The table lists the defect formation energy and maximum shift of a host atom of 16 point defects in crystals that contain selenium, as calculated with PBE+D3(BJ) in GPAW 26.7.0.

\begin{tabular}{lrrrr}
\hline
crystal & crystal structure & defect & defect formation energy (eV) & max. shift of a host atom (Å) \\
\hline
ZrHfSe2S2 & Pm & Hf interstitial, cell of 25 atoms & -1.5 & 0.2 \\
SnSeS & P3m1 & F interstitial, cell of 28 atoms & -1.2 & 1.7 \\
Ga4Te3Se & P3m1 & Li interstitial, +2.25\% biaxial strain in the (0001) plane, cell of 33 atoms & -0.5 & 0.1 \\
Sn2SeS3 & P3m1 & Se vacancy, +1\% biaxial strain in the (0001) plane, cell of 23 atoms & 1.5 & 0.6 \\
Mo2Se3S & P-3m1 & S interstitial, cell of 37 atoms & 1.5 & 1.5 \\
Sn3SeS5 & P3m1 & Se-on-Sn antisite (site 2 of 3), cell of 36 atoms & 2.2 & 0.0 \\
NbMoSe2S2 & P3m1 & Se vacancy (next to 3 Nb), cell of 23 atoms & 2.3 & 0.3 \\
GaSe & R3m & Se vacancy (site 1 of 2), −1.5\% biaxial strain in the (0001) plane, cell of 27 atoms & 2.5 & 0.4 \\
GaIn3Se3S & P3m1 & Ga-on-Se antisite (site 1 of 3), cell of 32 atoms & 2.7 & 0.2 \\
ZrHfSe4 & P-3m1 & Se vacancy (next to 3 Hf), +1.5\% biaxial strain in the (0001) plane, cell of 23 atoms & 3.9 & 0.1 \\
TaVW2Se8 & Pmm2 & W vacancy (site 1 of 2), cell of 23 atoms & 4.7 & 0.1 \\
TiSnSe4 & P-3m1 & Ti vacancy, cell of 23 atoms & 5.0 & 0.7 \\
HfSeS & P-6m2 & Hf vacancy (next to 6 Se), cell of 23 atoms & 5.1 & 0.5 \\
TaW3SeS7 & P3m1 & S-on-W antisite (site 1 of 3), cell of 36 atoms & 5.4 & 0.1 \\
W2SeS3 & P3m1 & S-on-W antisite (next to 6 S), cell of 24 atoms & 6.2 & 0.1 \\
Hf3SeS5 & P31m & Hf vacancy, cell of 26 atoms & 7.9 & 0.6 \\
\hline
\end{tabular}

For these crystals, the defect formation energy cannot be judged from the maximum shift of a host atom, as no clear trend is seen. When the 3 crystals that contain tungsten are taken separately, their mean defect formation energy is 5.4 eV, against 2.4 eV for all others.

The energies listed are for neutral defects, the atoms being exchanged with the pure elements.